**Crystals with the zinc-blende structure: band gaps**

6 crystals with the zinc-blende structure listed. Their band gaps were calculated with r2SCAN0, run in VASP. Mean atomic mass is not a calculated result. It follows from the formula.

```
crystal  band gap (eV)  mean atomic mass (u)
HgTe              0.74                 164.1
GaSb              1.99                  95.7
CdTe              2.46                 120.0
CdS               3.10                  72.2
BaS               4.48                  84.7
KI                5.85                  83.0
```

For band gap, KI is at the top with 5.85 eV and HgTe at the bottom with 0.74 eV. Crystals with a higher mean atomic mass mostly have a smaller band gap. Not without exceptions. One case that does not fit: CdTe against GaSb. The mean atomic mass of CdTe is higher (120.0 u against 95.7 u). Its band gap is larger (2.46 eV against 1.99 eV).